# Mean nearest-neighbour distance, minimum direct gap and electron affinity for films with (001) faces, as calculated

Calculations with PBEsol in GPAW 26.7.0 give the mean nearest-neighbour distance, minimum direct gap and electron affinity for the 15 films with (001) faces in the table below.

```
crystal	crystal structure	film	mean nearest-neighbour distance (Å)	minimum direct gap (eV)	electron affinity (eV)
TiGe2O6(001)	C2/c	5.2 Å	1.79	2.9	4.724
TiO2(001)	Pnma	9.0 Å	1.84	2.8	4.013
SrWO4(001)	I4_1/a	11.8 Å	1.91	4.3	2.854
MgSn2O5(001)	Cmcm	15.3 Å	2.00	1.1	5.504
SnO2(001)	P4_2/mnm	8.0 Å	2.00	0.6	5.859
AlN(001)	rock salt	8.1 Å	2.02	3.3	1.544
GaAs(001)	Pa-3	3.5 Å	2.42	1.8	3.886
Na3AlP2(001)	Ibam	4.5 Å	2.53	1.1	2.142
Na4ZnCdS4(001)	I222	16.3 Å	2.54	2.1	2.724
NaCl(001)	rock salt	14.0 Å	2.78	5.0	1.657
CaS(001)	rock salt	14.1 Å	2.80	2.3	2.571
BaCl2(001)	Pnma	9.4 Å	3.03	5.3	1.582
RbCl(001)	rock salt	6.5 Å	3.22	4.8	1.223
KI(001)	rock salt	7.0 Å	3.46	4.1	1.724
CsI(001)	rock salt	15.3 Å	3.79	3.9	1.556
```

The mean nearest-neighbour distance ranges from 1.79 Å for TiGe2O6(001) up to 3.79 Å for CsI(001). The mean nearest-neighbour distance and the electron affinity tend to move in opposite directions: crystals with a larger mean nearest-neighbour distance usually have a smaller electron affinity. CaS(001) and AlN(001) go against the tendency. Although the mean nearest-neighbour distance of CaS(001) is larger (2.80 Å versus 2.02 Å), its electron affinity is larger than that of AlN(001) (2.571 eV versus 1.544 eV). Although MgSn2O5(001) and AlN(001) are nearly equal in mean nearest-neighbour distance, at 2.00 Å and 2.02 Å, they differ clearly in electron affinity, at 5.504 eV and 1.544 eV.